# Films with (010) faces and their mean nearest-neighbour distance and surface energy

The table below lists the mean nearest-neighbour distance and surface energy of 15 films with (010) faces, calculated with PET-OMAD-S in UPET 0.3.1.

```
crystal            crystal structure    film  mean nearest-neighbour distance (Å)  surface energy (J/m²)
TiSiO4(010)                     Cmmm  15.7 Å                               1.8156                   1.16
BaAg2SnSe4(010)                 I222  11.1 Å                               2.6194                   0.24
Zr2SiGe(010)                  P2_1/m   5.8 Å                               2.5801                   1.81
ZnCd2Te2S(010)                    Cm   8.8 Å                               2.4679                   0.29
NbMo(010)                       Cmmm   6.9 Å                               2.6913                   2.59
TaNbAsP(010)                      Cm   8.4 Å                               2.4953                   2.59
PdGe(010)                       Pnma   5.3 Å                               2.4633                   1.26
Sr2HfO4(010)                    Pbam  10.3 Å                               2.1595                   1.21
BaSeO3(010)                   P2_1/m   5.6 Å                               1.8776                   0.43
Al2GaInSb2P2(010)                 Cm  10.4 Å                               2.4551                   0.49
Pd5PtGe3(010)                   Amm2  11.5 Å                               2.4785                   1.46
ZrTiSi4(010)                    Amm2   7.2 Å                               2.4889                   1.99
Ga2InAsP2(010)                  Imm2  12.0 Å                               2.3973                   0.82
Ge2Sn3Pb(010)                   Imm2  20.1 Å                               2.7088                   0.73
MgCd2Te2Se(010)                   Cm   6.7 Å                               2.6363                   0.32
```

Mean surface energy: 0.33 J/m² for the 3 crystals that contain selenium, 1.37 J/m² for all others. Knowing the surface energy of a crystal here tells you little about its mean nearest-neighbour distance.